Each row below is one of 7 point defects in crystals that contain cobalt, with its maximum atomic spin moment and density of states near the Fermi level as calculated by GPAW using r2SCAN. Structure relaxation was done in an earlier step, using PBEsol.

```
crystal   crystal structure                                                defect  max. spin moment of an atom (μB)  DOS within 0.4 eV of the Fermi level (states/eV per atom)
Al3CoCu2             P4/mmm  Al vacancy (next to 6 Al and 8 Cu), cell of 23 atoms                             0.812                                                        0.3
CoSi              CsCl type                            Cu-doped, cell of 32 atoms                             0.903                                                        0.2
Al2CoIr              P4/mmm                                                25% Au                             1.180                                                        0.2
GaCo3              P6_3/mmc                            Al-doped, cell of 24 atoms                             1.693                                                        1.0
Co                      fcc                                              12.5% Ni                             1.944                                                        0.8
CoPt                 P4/mmm                                              12.5% Ir                             2.150                                                        0.8
TaCo4W                P-6m2                                              12.5% Fe                             2.479                                                        1.1
```

At the upper end of the maximum atomic spin moment range is TaCo4W with 12.5% Fe, with 2.479 μB. At the lower end is the Al vacancy in Al3CoCu2, with 0.812 μB. On the whole, maximum atomic spin moment and density of states near the Fermi level rise together here: a larger maximum atomic spin moment usually comes with a higher density of states near the Fermi level. One exception is Al2CoIr with 25% Au. Its maximum atomic spin moment is larger than that of the Al vacancy in Al3CoCu2 (1.180 μB against 0.812 μB), yet its density of states near the Fermi level is lower (0.2 states/eV per atom against 0.3 states/eV per atom).